The table lists the minimum direct gaps of 11 crystals that contain yttrium, which we calculate with PBEsol in VASP. Before these calculations, the crystal structures are relaxed with PBE. The calculations do not produce the mean atomic mass, which follows from the chemical formula.

```
crystal   structure  minimum direct gap (eV)  mean atomic mass (u)
Y2Si2O7        C2/m                     4.71                 31.45
Y2O3           R-3c                     4.50                 45.16
LaY3O6           R3                     4.38                 50.16
Y2MgZrO6     P2_1/c                     3.81                 38.93
LaYNb2O8         C2                     3.72                 45.13
YNbO4          P2/c                     3.67                 40.97
LaYSc2O6       P3m1                     3.60                 41.37
YAlGaN3          Cm                     2.48                 37.94
YBiO3          P3m1                     2.34                 69.18
Y3GaN4         P3m1                     1.25                 49.06
Y2AlGaN4       Pmm2                     1.20                 41.32
```

With 4.71 eV, Y2Si2O7 tops the table in minimum direct gap, and Y2AlGaN4 comes last with 1.20 eV. The mean atomic mass and the minimum direct gap show no clear relation in this table. For the 8 crystals that contain oxygen, we find a mean minimum direct gap of 3.84 eV. The remaining crystals average 1.64 eV. Close agreement in mean atomic mass, 40.97 u for YNbO4 and 41.32 u for Y2AlGaN4, comes with a clear difference in minimum direct gap, 3.67 eV and 1.20 eV. Some of these crystals exist only on paper, and calculations of this kind do not tell whether the others can be made.